Below are 7 crystals that contain gallium. Their density of states near the Fermi level and mean nearest-neighbour distance were calculated with rev-vdW-DF2. The program was VASP 6.6.1. The column with the mean atomic mass needs no calculation. The formula determines it.

```
crystal,structure,mean atomic mass (u),DOS within 0.2 eV of the Fermi level (states/eV per atom),mean nearest-neighbour distance (Å)
YGaGe2Te5,R3m,104.65,0.4,2.888
Ga2Te2Se,R3m,94.72,0.4,2.704
Ga2AsCl,P-6m2,62.45,0.2,2.548
AlGaSbP,R3m,62.36,0.0,2.459
Ga4P,P-43m,61.97,0.4,2.419
Ga3Sb2N,Immm,77.78,0.3,2.391
Ga4O,P-43m,58.98,0.6,2.037
```

The mean nearest-neighbour distance ranges from 2.037 Å for Ga4O to 2.888 Å for YGaGe2Te5. As a rule, a larger mean nearest-neighbour distance goes with a higher mean atomic mass in this table. Compare AlGaSbP with Ga3Sb2N. AlGaSbP has a mean nearest-neighbour distance of 2.459 Å, Ga3Sb2N one of 2.391 Å. Still, AlGaSbP has a lower mean atomic mass, with 62.36 u against 77.78 u.